**Computed ionisation energy, surface energy and band gap for films that contain magnesium**

The table below lists the ionisation energy, surface energy and band gap of 11 films that contain magnesium. All values were calculated with PBEsol in GPAW.

| crystal | crystal structure | film | ionisation energy (eV) | surface energy (J/m²) | band gap (eV) |
|---|---|---|---|---|---|
| Mg4ZnO5(100) | C2/m | 4.3 Å | 4.4 | 3.06 | 0.513 |
| MgGeO3(11-20) | R-3 | 7.4 Å | 7.0 | 1.51 | 2.649 |
| MgGeN2(11-20) | P3m1 | 6.4 Å | 5.1 | 1.24 | 1.058 |
| La2MgTiO6(010) | P2_1/c | 8.4 Å | 5.9 | 1.18 | 3.045 |
| MgZn3O4(010) | Cm | 6.5 Å | 5.9 | 1.14 | 1.800 |
| Mg2Ge(111) | antifluorite | 3.7 Å | 3.5 | 0.69 | 0.644 |
| MgCd2Se3(100) | I-4m2 | 10.7 Å | 5.8 | 0.40 | 1.591 |
| MgCdTe2(11-20) | P3m1 | 9.1 Å | 5.7 | 0.29 | 2.063 |
| MgSnPbSe3(11-20) | P3m1 | 4.1 Å | 5.1 | 0.24 | 1.861 |
| MgSiO3(100) | C2/m | 6.2 Å | 7.8 | 0.22 | 4.925 |
| K2MgCl4(100) | I4/mmm | 7.4 Å | 6.0 | 0.21 | 4.239 |

In most cases, a larger band gap was accompanied by a higher ionisation energy. A comparison of MgCdTe2(11-20) and MgZn3O4(010) gave a contrary result: MgCdTe2(11-20) had a larger band gap (2.063 eV, against 1.800 eV for MgZn3O4(010)), but its ionisation energy was lower (5.7 eV, against 5.9 eV). A further exception was MgSnPbSe3(11-20), which had a larger band gap than MgCd2Se3(100) (1.861 eV against 1.591 eV), yet its ionisation energy of 5.1 eV was lower than that of MgCd2Se3(100), at 5.8 eV. The band gap ranged from 0.513 eV for Mg4ZnO5(100) to 4.925 eV for MgSiO3(100).